Listed below are 6 crystals of space group P6_3mc with their volume per atom, band gap and isotopically pure lattice thermal conductivity at 300 K. These are calculated values, obtained with r2SCAN in VASP.

| crystal | volume per atom (Å³) | band gap (eV) | lattice thermal conductivity at 300 K, single isotopes (W/(m K)) |
|---|---|---|---|
| CaAlPO | 17.540 | 2.7 | 13.3 |
| LiBeSb | 17.015 | 1.1 | 9.5 |
| LiMgSb | 24.335 | 1.5 | 4.9 |
| CaAlBiO | 22.577 | 1.2 | 2.7 |
| LiZnSb | 20.195 | 0.8 | 2.2 |
| LiCdSb | 24.557 | 0.5 | 2.0 |

Crystals with a larger volume per atom tend, on the whole, to have a lower isotopically pure lattice thermal conductivity at 300 K. This does not hold for LiMgSb and LiZnSb. The volume per atom of LiMgSb is larger, at 24.335 Å³ against 20.195 Å³, but its isotopically pure lattice thermal conductivity at 300 K is higher, at 4.9 W/(m K) against 2.2 W/(m K).